In the following table I have gathered the maximum atomic spin moment and degree of spin polarisation near the Fermi level of 11 crystals that contain manganese, which were obtained from AM05 calculations carried out in VASP. All calculations were done on structures that had previously been relaxed with PBE. Unlike the other columns, the mean atomic mass was not calculated but taken from the formula of each crystal.

```
crystal    structure  max. spin moment of an atom (μB)  mean atomic mass (u)  degree of spin polarisation (%)
TaMnP         P4/nmm                              1.61                  89.0                             1.91
MnCrSb2        P-3m1                              3.03                  87.6                             6.79
MnInNi2      Heusler                              3.55                  71.8                            33.73
MnFeNi2         C2/m                              2.15                  57.0                             7.24
VMnP          P4/nmm                              1.44                  45.6                            27.94
LiMnAs        P4/nmm                              1.75                  45.6                             7.43
MnSi           P2_13                              0.99                  41.5                            39.91
MnZnO2      I4_1/amd                              4.43                  38.1                            58.65
Mn2FeSnO6         R3                              4.36                  38.0                            64.98
MnFeO2      I4_1/amd                              4.21                  35.7                            45.87
NaLiMn2S4       Pmm2                              3.80                  33.5                            58.83
```

The two ends of the range of degree of spin polarisation near the Fermi level are Mn2FeSnO6, with the highest degree of spin polarisation near the Fermi level of 64.98 %, and TaMnP, with the lowest degree of spin polarisation near the Fermi level of 1.91 %. The mean atomic mass and the degree of spin polarisation near the Fermi level appear to be inversely linked, since a higher mean atomic mass generally comes with a lower degree of spin polarisation near the Fermi level in this set.

An example that breaks the trend is MnInNi2, whose mean atomic mass of 71.8 u is higher than the 45.6 u of LiMnAs, but whose degree of spin polarisation near the Fermi level of 33.73 % is higher than the 7.43 % of LiMnAs. The mean degree of spin polarisation near the Fermi level of the other crystals is 22.97 %, while the 3 that contain oxygen reach a mean of 56.50 %.